### Computed minimum optical phonon frequency and mean nearest-neighbour distance of selected crystals that contain zinc

The following values of the minimum optical phonon frequency and mean nearest-neighbour distance refer to 17 crystals that contain zinc and were obtained from rigid-ion Morse calculations performed with LAMMPS 22 Jul 2025.

```
crystal     structure  min. optical phonon at Γ (cm⁻¹)  mean nearest-neighbour distance (Å)
ZnSiO3           Imm2                              -26                               1.8196
Zn2SiO4          Pbam                               99                               1.8600
MgZnSiSnO6         R3                              148                               1.8962
ZrZn2GeO6          R3                              131                               1.9416
MgZn5O6          P31m                              116                               1.9631
Mg2Zn5O7           Cm                               83                               1.9661
MgZn3O4         P-4m2                              112                               1.9668
CaZn5O6          P31m                              110                               1.9755
MgZnO2          P-6m2                              221                               2.0092
ZnSnO3         I4/mcm                             -260                               2.0711
CaZn2O3        I4/mmm                             -100                               2.0812
Mg3ZnO4        P4/mmm                              146                               2.0994
Mg3ZnO4          C2/m                              172                               2.1028
Mg3ZnO4          Cmmm                              170                               2.1057
Mg6ZnO7          C2/m                              143                               2.1079
Ca3ZnO4          Pmm2                             -178                               2.1849
Ca3ZnO4         Pm-3m                             -187                               2.3398
```

- Comparing the mean nearest-neighbour distance with the minimum optical phonon frequency across the table reveals no evident trend.
- With almost equal mean nearest-neighbour distance, namely 2.0812 Å for CaZn2O3 and 2.0994 Å for Mg3ZnO4 (P4/mmm), the two crystals nevertheless show a clear difference in minimum optical phonon frequency: -100 cm⁻¹ and 146 cm⁻¹.
- The largest mean nearest-neighbour distance in the table belongs to Ca3ZnO4 (Pm-3m) (2.3398 Å), the smallest to ZnSiO3 (1.8196 Å).

In the table below, a negative frequency denotes an imaginary mode. Its presence indicates that the structure is not stable in this form.